### Summary: electron affinity, ionisation energy and minimum direct gap of films that contain tin

For 11 films that contain tin I computed the electron affinity, ionisation energy and minimum direct gap with PBEsol in Quantum ESPRESSO 7.5. The table gives the results.

```
crystal,crystal structure,film,electron affinity (eV),ionisation energy (eV),minimum direct gap (eV)
ZnSnO3(001),C2/m,5.9 Å,5.69,7.634,2.053
TiSnS4(110),Imma,12.5 Å,5.58,6.019,0.520
MgSnO3(11-20),R-3,5.3 Å,4.80,6.880,2.113
Si3Ge3SnC(010),Cm,3.8 Å,4.31,4.952,0.836
GeSnSeS(110),Pmc2_1,8.8 Å,3.99,4.942,1.050
Si3Sn(010),Fmm2,"19.2 Å, H-capped",3.97,4.273,0.425
SnPbTeSe(11-20),R3m,8.7 Å,3.90,4.613,0.786
SiSn(010),Amm2,"16.9 Å, H-capped",3.74,4.432,0.694
Sc2Ni2SnTe(11-20),R3m,4.3 Å,3.59,3.825,0.266
SnPbSeS(11-20),R3m,12.6 Å,3.52,4.670,1.293
SiGe2Sn3(11-20),P3m1,"4.3 Å, H-capped",3.36,4.970,1.833
```

Most crystals with a higher ionisation energy also have a larger minimum direct gap. Compared with SnPbSeS(11-20), TiSnS4(110) has a higher ionisation energy (6.019 eV against 4.670 eV) and still a minimum direct gap that is smaller (0.520 eV against 1.293 eV).